The table lists the mean nearest-neighbour distance, Fermi velocity and lattice parameter c of 6 crystals of the NiAs type, calculated with PBE+D3(BJ) in CP2K.

```
crystal,mean nearest-neighbour distance (Å),mean Fermi velocity (×10⁵ m/s),c (Å)
AlP,2.50,5.9,5.72
AlAs,2.62,6.7,5.94
GaP,2.56,7.6,6.08
InP,2.76,6.6,6.57
BiSb,3.19,6.8,7.84
CaSi,3.02,9.7,8.96
```

In most cases, a larger lattice parameter c goes with a higher Fermi velocity. InP and AlAs run against this tendency: InP has the larger lattice parameter c (6.57 Å against 5.94 Å), yet its Fermi velocity is lower (6.6 ×10⁵ m/s against 6.7 ×10⁵ m/s). Of the crystals listed, CaSi has the highest Fermi velocity (9.7 ×10⁵ m/s) and AlP the lowest Fermi velocity (5.9 ×10⁵ m/s). Moving down the group in the series AlP 5.9 ×10⁵ m/s, GaP 7.6 ×10⁵ m/s, InP 6.6 ×10⁵ m/s, the Fermi velocity changes direction along the way.